This table holds calculated values of the transverse speed of sound, elastic constant C44 and minimum optical phonon frequency for 13 crystals of space group P4/mmm, obtained with PET-OMat-S in UPET.

```
crystal     transverse speed of sound (km/s)  C44 (GPa)  min. optical phonon at Γ (cm⁻¹)
Na2AgN                                 2.295          7                             55.8
GeSnTeSe                               2.042         13                           -123.0
In4NiAg                                1.820         27                             69.2
In4NiAu                                1.740         29                             68.7
HfTiRu4Si4                             2.708         42                             50.8
MnGa2Cu                                2.420         48                             96.5
Ti3Ru2Mo                               2.995         59                             94.6
Nb2MnFe                                2.841         60                            117.1
CoNi2RuSi8                             3.086         64                            145.0
Zr2TiNbN4                              4.266         95                            102.1
CeHfN2                                 3.127        102                            141.5
ReW3                                   2.664        145                             59.3
TaCo2Ir                                3.159        188                            120.6
```

On the whole, the transverse speed of sound rises with the minimum optical phonon frequency, with some exceptions. An exception is In4NiAg: its minimum optical phonon frequency of 69.2 cm⁻¹ is higher than that of HfTiRu4Si4 (50.8 cm⁻¹), while its transverse speed of sound of 1.820 km/s is lower than that of HfTiRu4Si4 (2.708 km/s). The minimum optical phonon frequency ranges from -123.0 cm⁻¹ for GeSnTeSe to 145.0 cm⁻¹ for CoNi2RuSi8.

Negative entries in the phonon table represent imaginary frequencies. Where such a value appears, the structure is unstable in the form given.